# Results for crystals that contain hafnium: minimum direct gaps

PBEsol0 calculations in VASP gave the minimum direct gaps listed here for 7 crystals that contain hafnium. The structures used here came from an earlier relaxation with PBE. The mean atomic mass needed no calculation beyond the formula.

```
crystal    structure  mean atomic mass (u)  minimum direct gap (eV)
HfSiO4            C2                  45.1                    7.111
HfSiO4            P2                  45.1                    7.127
Zr3HfO8        P-4m2                  48.3                    6.478
HfTiO4            Pc                  48.4                    5.223
HfGeSn2O8       P2/m                  51.4                    3.609
SrHfO3          P4mm                  62.8                    6.288
BaSrHf2O6      I-42m                  67.8                    6.031
```

Where the mean atomic mass was higher, the minimum direct gap was mostly smaller. Against this tendency, SrHfO3 had a higher mean atomic mass than HfTiO4 (62.8 u and 48.4 u) but a larger minimum direct gap (6.288 eV and 5.223 eV). The tendency also failed for BaSrHf2O6 compared with HfGeSn2O8: the mean atomic mass was 67.8 u for BaSrHf2O6 and 51.4 u for HfGeSn2O8, so BaSrHf2O6 had the higher mean atomic mass, but the minimum direct gap of BaSrHf2O6 (6.031 eV) was larger than that of HfGeSn2O8 (3.609 eV). The largest minimum direct gap was found for HfSiO4 (P2), at 7.127 eV. The smallest minimum direct gap was that of HfGeSn2O8, at 3.609 eV.